Films that contain gallium compared by electron affinity, minimum direct gap and ionisation energy

We ran PBEsol calculations in GPAW 26.7.0 for 16 films that contain gallium, and the table gives their electron affinity, minimum direct gap and ionisation energy. Before these calculations, the structures were relaxed with r2SCAN.

| crystal | crystal structure | film | electron affinity (eV) | minimum direct gap (eV) | ionisation energy (eV) |
|---|---|---|---|---|---|
| GaAlAs2(100) | Pmn2_1 | 8.0 Å | 4.0 | 1.160 | 5.1 |
| Ga2AsN(11-20) | P3m1 | 3.6 Å | 3.2 | 2.092 | 5.2 |
| Ga2In2SbAs3(010) | Cm | 8.4 Å | 3.8 | 0.992 | 4.8 |
| Ga4Sb3As(010) | Cm | 10.6 Å | 4.0 | 0.527 | 4.5 |
| Ga2O3(0001) | R-3c | 4.5 Å | 3.8 | 2.361 | 6.2 |
| GaIn2SbAs2(010) | Imm2 | 12.9 Å | 4.0 | 0.563 | 4.5 |
| Al2Ga2AsP3(010) | Cm | 3.9 Å | 3.6 | 2.193 | 5.7 |
| GaInSbP(11-20) | P3m1 | 4.2 Å | 3.7 | 1.524 | 5.1 |
| AlGa2P3(100) | C2 | 5.8 Å | 5.0 | 0.502 | 5.5 |
| AlGa3As3P(010) | Cm | 6.0 Å | 4.9 | 0.480 | 5.2 |
| Al2GaSb3(010) | Imm2 | 13.1 Å | 4.0 | 1.100 | 4.6 |
| Al2GaAsP2(010) | Imm2 | 7.8 Å | 4.2 | 1.682 | 5.4 |
| AlGa4P5(100) | Imm2 | 3.9 Å | 3.7 | 2.009 | 5.7 |
| GaAs(110) | zinc blende | 6.1 Å | 4.7 | 0.832 | 5.0 |
| Ga3In2As5(010) | Cm | 8.2 Å | 3.8 | 1.128 | 4.9 |
| AlGaIn2P4(010) | Cm | 10.1 Å | 4.3 | 1.388 | 5.4 |

Crystals with a larger minimum direct gap mostly have a smaller electron affinity. Al2GaAsP2(010) and Ga2In2SbAs3(010) go against this. The minimum direct gap is 1.682 eV for Al2GaAsP2(010) and 0.992 eV for Ga2In2SbAs3(010), while the electron affinity is 4.2 eV for Al2GaAsP2(010) and 3.8 eV for Ga2In2SbAs3(010), so Al2GaAsP2(010) has the larger electron affinity despite its larger minimum direct gap. No crystal here exceeds the electron affinity of AlGa2P3(100), which is 5.0 eV, and none falls below that of Ga2AsN(11-20), which is 3.2 eV.